Calculated density of states near the Fermi level, formation energy, volume per atom and band gap of crystals of space group Ama2

For 7 crystals of space group Ama2, we calculated density of states near the Fermi level, formation energy, volume per atom and band gap with PBE, using Quantum ESPRESSO. The results are given in the following table.

| crystal | DOS within 0.2 eV of the Fermi level (states/eV per atom) | formation energy (eV/atom) | volume per atom (Å³) | band gap (eV) |
|---|---|---|---|---|
| TaW3 | 0.646 | 0.04 | 16.9 | 0.000 |
| NbW3 | 0.662 | 0.07 | 16.8 | 0.000 |
| TiW3 | 0.905 | 0.05 | 16.3 | 0.000 |
| MnFeNiPd | 1.002 | -0.01 | 13.2 | 0.000 |
| NbV2In | 1.298 | 0.11 | 16.7 | 0.000 |
| NbV2Al | 1.512 | -0.13 | 15.1 | 0.000 |
| NbV2Ga | 1.579 | -0.15 | 15.0 | 0.000 |

Of all entries, MnFeNiPd shows the smallest volume per atom, 13.2 Å³, and TaW3 the largest, 16.9 Å³. When the crystals are compared pairwise, the one with the higher density of states near the Fermi level mostly has the smaller volume per atom. An exception is found in NbV2Al and MnFeNiPd. The density of states near the Fermi level is 1.512 states/eV per atom for NbV2Al and 1.002 states/eV per atom for MnFeNiPd, so NbV2Al has the higher density of states near the Fermi level, while its volume per atom, 15.1 Å³, is larger than that of MnFeNiPd, 13.2 Å³.